I ran SevenNet-0 calculations in SevenNet 0.13.0 for 9 crystals that contain oxygen and collected their Poisson's ratio and minimum optical phonon frequency in the table below.

```
crystal     structure  Poisson's ratio  min. optical phonon at Γ (cm⁻¹)
Lu3Si5N9O        Pbcm             0.26                           -29.50
ZrHfNb2O8        C222             0.42                            51.14
AlCuO2           P3m1             0.40                            39.52
Mg2GaIn3O8       R-3m             0.33                            76.20
ZrZnO3            R3c             0.34                            80.18
LiBiO3            R-3             0.38                            84.00
TiNbV2O8         Immm             0.38                          -362.52
Mg4CdO5          Immm             0.29                            81.59
ScAlCu2O4        P312             0.33                            43.66
```

Set side by side, the Poisson's ratios and minimum optical phonon frequencies of these crystals show no clear pattern. In the table of phonon frequencies, a negative value stands for an imaginary frequency, and that tells me the structure is not stable in this form.